# Density and volume per atom of crystals that contain iodine

The table holds calculated density and volume per atom of 11 crystals that contain iodine. Method: PBEsol. Program: VASP. Unlike the other values, the mean atomic mass is fixed by the formula.

\begin{tabular}{lrrr}
\hline
crystal & density (g/cm³) & volume per atom (Å³) & mean atomic mass (u) \\
\hline
NaScI4 (P4/mmm) & 4.6 & 34.83 & 96 \\
KI (rock salt) & 3.2 & 43.16 & 83 \\
BeAsI5 (P4/mmm) & 6.0 & 28.31 & 103 \\
CaI (WC type) & 4.4 & 31.66 & 83 \\
TiIN (Pmmn) & 5.0 & 20.69 & 63 \\
PbTeI6 (Fm-3m) & 4.2 & 54.79 & 137 \\
CaPdI4 (P4/mmm) & 4.5 & 40.65 & 109 \\
CuI (P4/nmm) & 6.1 & 26.05 & 95 \\
Cs8TiSn7I24 (P1) & 4.4 & 46.69 & 125 \\
KI (NiAs type) & 3.2 & 43.32 & 83 \\
NaI (NiAs type) & 3.8 & 33.00 & 75 \\
\hline
\end{tabular}

Crystals with a higher density mostly have a smaller volume per atom. PbTeI6 and KI (rock salt) break the trend. The density is higher for PbTeI6 (4.2 g/cm³) than for KI (rock salt) (3.2 g/cm³). The volume per atom is larger for PbTeI6 (54.79 Å³) than for KI (rock salt) (43.16 Å³). Density is mean atomic mass divided by volume per atom. For PbTeI6 the volume per atom is larger than for KI (rock salt). But the mean atomic mass is 137 u against 83 u. The heavier atoms make PbTeI6 the denser crystal.